Calculated values of maximum gap near the Fermi level and maximum atomic spin moment for 10 point defects in crystals that contain titanium are collected in the table. The calculations used PBEsol in VASP 6.6.1.

```
crystal	crystal structure	defect	max. gap near the Fermi level (eV)	max. spin moment of an atom (μB)
Mg2TiGeO6	R3	In-doped, cell of 40 atoms	3.157	0.10
TiSiN2O	Cc	N vacancy (next to 2 Si and 1 Ti), cell of 29 atoms	1.633	0.37
MgTiO3	–	Cl-doped, sheet, cell of 30 atoms	2.890	0.38
SrTiO3	P4/mmm	5.56% N, +1% biaxial strain in the (001) plane	1.087	0.42
Zr2TiGeO8	Cm	6.25% N	2.229	0.48
Ba2HfTiO6	Pmm2	16.7% N	1.058	0.50
LiTi2InO6	R3	Ti vacancy (site 1 of 2), cell of 39 atoms	2.588	0.57
Mg3Ti2O7	Cmc2_1	12.5% V	1.931	0.87
TiSeS	–	8.33% Fe, sheet	0.269	1.37
MgTi2NiO6	R3	Mg vacancy, cell of 39 atoms	0.469	1.37
```

On the whole, the crystals with a larger maximum atomic spin moment are those with a smaller maximum gap near the Fermi level, with some exceptions. The Ti vacancy in LiTi2InO6 runs against this: its maximum atomic spin moment is larger than that of the N vacancy in TiSiN2O (0.57 μB against 0.37 μB), yet its maximum gap near the Fermi level, 2.588 eV, is larger than the 1.633 eV of the N vacancy in TiSiN2O.